**The band gap, volume per atom and density of crystals that contain rubidium as calculated**

The table below lists the band gap, volume per atom and density of 13 crystals that contain rubidium, as I calculated them with PBEsol in VASP.

| crystal | structure | band gap (eV) | volume per atom (Å³) | density (g/cm³) |
|---|---|---|---|---|
| Rb2MgC2O6 | R-3m | 4.15 | 13.0 | 3.7 |
| RbBC7 | Amm2 | 0.41 | 13.8 | 2.4 |
| RbKZrF6 | P-3m1 | 6.85 | 16.5 | 3.7 |
| RbBF4 | Cmcm | 7.63 | 17.9 | 2.7 |
| RbGaSeO | Pmm2 | 0.00 | 23.4 | 4.4 |
| Cs3RbCuIrC4 | P3m1 | 0.87 | 27.3 | 4.8 |
| Rb2InAgBrCl5 | I4mm | 0.61 | 28.1 | 3.8 |
| CsRbGa2BrCl5 | Imm2 | 1.12 | 28.2 | 3.6 |
| RbGa2TlTe2Se2 | F222 | 1.20 | 28.8 | 6.1 |
| RbAuSe | Cmcm | 1.67 | 32.0 | 6.3 |
| RbCdBr3 | P6_3/mmc | 2.68 | 32.7 | 4.4 |
| CsRbAgBiBr6 | P4mm | 0.00 | 35.8 | 4.7 |
| CsRbTiI3Br3 | C2 | 0.68 | 36.5 | 4.5 |

In most pairs of crystals, the one with the larger volume per atom also has the higher density. The tendency does not hold for RbCdBr3 and Cs3RbCuIrC4. The volume per atom of RbCdBr3 is larger (32.7 Å³ against 27.3 Å³), but its density (4.4 g/cm³) is lower than that of Cs3RbCuIrC4 (4.8 g/cm³). The density follows from two quantities, the mean atomic mass and the volume per atom. Dividing the first (in u) by the second (in Å³) and multiplying by 1.6605 yields g/cm³. For the crystals that contain bromine, 5 in all, the volume per atom averages 32.3 Å³, while the others average 21.6 Å³. In this table the largest volume per atom belongs to CsRbTiI3Br3, with 36.5 Å³, and the smallest volume per atom to Rb2MgC2O6, with 13.0 Å³.